# Data set of crystals of space group Pmmm with bulk modulus, mean nearest-neighbour distance and formation energy

The data set covers 10 crystals of space group Pmmm. For each of them it gives the bulk modulus, mean nearest-neighbour distance and formation energy, calculated with PBEsol using VASP.

```
crystal      bulk modulus (GPa)  mean nearest-neighbour distance (Å)  formation energy (eV/atom)
Ca2Sn5Pb                     49                                3.317                     -0.4456
LiLaCdSb2                    53                                2.988                     -0.6143
Mg3HgTe2Se2                  57                                2.828                     -0.7179
LiLaCdAs2                    65                                2.792                     -0.7691
LiLaCdP2                     70                                2.624                     -0.7976
Al4NiCu3                    142                                2.510                     -0.3203
MgScB4                      177                                2.011                     -0.5166
SnSiO4                      228                                1.879                     -2.0574
ZrHfTi2N4                   283                                2.182                     -1.9116
TaCoIrRu                    311                                2.664                     -0.3950
```

The highest bulk modulus in the table belongs to TaCoIrRu, at 311 GPa, and the lowest to Ca2Sn5Pb, at 49 GPa. A higher bulk modulus usually comes with a smaller mean nearest-neighbour distance in this table, with some exceptions. One exception is TaCoIrRu: its bulk modulus is higher than that of MgScB4 (311 GPa against 177 GPa), yet its mean nearest-neighbour distance is larger, at 2.664 Å against 2.011 Å. A mean bulk modulus of 63 GPa is found for the 3 crystals that contain cadmium, and one of 178 GPa for all others.